The table lists band gap and shortest interatomic distance for 10 crystals of two elements, calculated with r2SCAN in the unnamed code.

| crystal | structure | band gap (eV) | shortest distance (Å) |
|---|---|---|---|
| TiO2 | rutile | 2.2 | 1.95 |
| Zr3Si2 | P4/mbm | 0.0 | 2.45 |
| LaAs | CsCl type | 0.0 | 3.24 |
| CaSi2 | P-3m1 | 0.0 | 2.39 |
| Al2O3 | corundum | 7.1 | 1.86 |
| CdSe | wurtzite | 1.1 | 2.65 |
| BeTe | rock salt | 0.0 | 2.69 |
| CoSn | P6/mmm | 0.0 | 2.58 |
| SiO2 | P3_221 | 6.6 | 1.61 |
| MgO | rock salt | 5.7 | 2.10 |

A larger shortest interatomic distance is mostly accompanied by a smaller band gap. The tendency does not hold for CdSe compared with CaSi2. Although the shortest interatomic distance of CdSe is larger (2.65 Å against 2.39 Å), its band gap, 1.1 eV, is larger than the 0.0 eV of CaSi2. The 4 crystals that contain oxygen have a mean band gap of 5.4 eV. The others have a mean of 0.2 eV.